Table of Young's modulus and density of states near the Fermi level for crystals that contain tellurium

We calculated the Young's modulus and density of states near the Fermi level of 9 crystals that contain tellurium with rVV10 in the unnamed code. The table reports the results.

| crystal | Young's modulus (GPa) | DOS within 0.2 eV of the Fermi level (states/eV per atom) |
|---|---|---|
| HfPdTe4 (P2/m) | 35.62 | 0.5 |
| Hf2Te3Se (P3m1) | 39.86 | 0.2 |
| NbTe2 (P6_3/mmc) | 44.72 | 1.1 |
| Zr2TiTe6 (C2/m) | 46.56 | 0.4 |
| Ge2Sb2Te5 (P-3m1) | 61.49 | 0.1 |
| WTe2 (CdI2 type) | 52.75 | 0.4 |
| Ga2TeSe2 (R-3m) | 26.73 | 0.3 |
| Hf2TeSe2S (P3m1) | 52.98 | 0.2 |
| Ta5Te2 (I4/mmm) | 77.10 | 0.7 |

Within this set, knowing the density of states near the Fermi level of a crystal says little about its Young's modulus. Of the crystals in the table, 3 contain selenium. Their Young's modulus averages 39.86 GPa, against 53.04 GPa for the others. The Young's modulus ranges from 26.73 GPa for Ga2TeSe2 to 77.10 GPa for Ta5Te2.